Listed are 15 crystals of three elements with their formation energies, as calculated with PBEsol in Quantum ESPRESSO 7.5. The mean atomic mass column follows directly from each formula and was not calculated.

```
crystal            mean atomic mass (u)  formation energy (eV/atom)
K2SnCl6 (Fm-3m)                      46                     -1.5268
LiMo2O4 (spinel)                     38                     -1.8513
In3As2N (I-4m2)                      85                      0.0204
VSiGe (Fdd2)                         51                     -0.3648
Sb2AsS2 (C2/m)                       77                     -0.1934
CrMo7N8 (P3m1)                       52                     -0.6390
MgZnO2 (F-43m)                       30                     -2.0608
KTaS3 (R3m)                          63                     -1.0398
ZnAlPd4 (Pmn2_1)                     86                     -0.6557
MgRh6P4 (P-6m2)                      70                     -0.8159
Ca2ZrO4 (I4/mmm)                     34                     -3.1497
Ca4PdSe6 (R-3c)                      67                     -1.4575
Al2GaPt2 (P3m1)                     103                     -0.8648
Ca4OF6 (P4_2/nmc)                    26                     -3.7806
Zr3Cu4Pb2 (P-62m)                   105                     -0.1315
```

The formation energy ranges from -3.7806 eV/atom for Ca4OF6 to 0.0204 eV/atom for In3As2N. The mean atomic mass and the formation energy largely follow each other: a higher mean atomic mass usually comes with a higher formation energy. An exception: the mean atomic mass of Al2GaPt2 is higher than that of VSiGe (103 u against 51 u), whereas its formation energy is lower (-0.8648 eV/atom against -0.3648 eV/atom). Averaged over the 4 crystals that contain oxygen, the formation energy is -2.7106 eV/atom. For the rest it is -0.6972 eV/atom.